## Shear modulus, mean nearest-neighbour distance and bulk modulus of crystals of space group Amm2

This entry covers 12 crystals of space group Amm2. Their shear modulus, mean nearest-neighbour distance and bulk modulus were calculated with MACE-MPA-0, using MACE 0.3.16. The mean atomic mass needs no calculation. The formula fixes it.

```
crystal      mean atomic mass (u)  shear modulus (GPa)  mean nearest-neighbour distance (Å)  bulk modulus (GPa)
Si5Pb3                       95.3                   10                                2.509               45.53
In2Ag8AuSb                  117.6                   16                                2.932               70.18
Ca3Ti2SnO9                   31.9                   33                                1.991               95.89
Ni2PdPt3Si3                  99.3                   34                                2.395              158.97
SrY4PbO8                     55.6                   37                                2.296              103.03
Ti3Cd2Ni3Si                  63.6                   37                                2.475              118.22
BaSiO3                       42.7                   50                                1.875               81.58
NiPt5SiGe3                  128.0                   54                                2.481              168.97
KScNb2O6                     36.6                   55                                2.096              137.15
Ti4Cr4CN7                    31.8                   88                                2.030              176.53
HfTiNb2Si8                   53.1                   94                                2.523              166.14
TaV2CN2                      53.8                  130                                2.125              328.96
```

The largest mean nearest-neighbour distance here is 2.932 Å, for In2Ag8AuSb. The smallest is 1.875 Å, for BaSiO3. Crystals with a larger mean nearest-neighbour distance mostly have a higher mean atomic mass as well. The tendency has exceptions. HfTiNb2Si8 has a larger mean nearest-neighbour distance than Ni2PdPt3Si3, at 2.523 Å against 2.395 Å. Yet its mean atomic mass is lower, at 53.1 u against 99.3 u. A similar mean nearest-neighbour distance does not mean a similar mean atomic mass. Si5Pb3 has 2.509 Å and 95.3 u, while HfTiNb2Si8 has 2.523 Å and 53.1 u.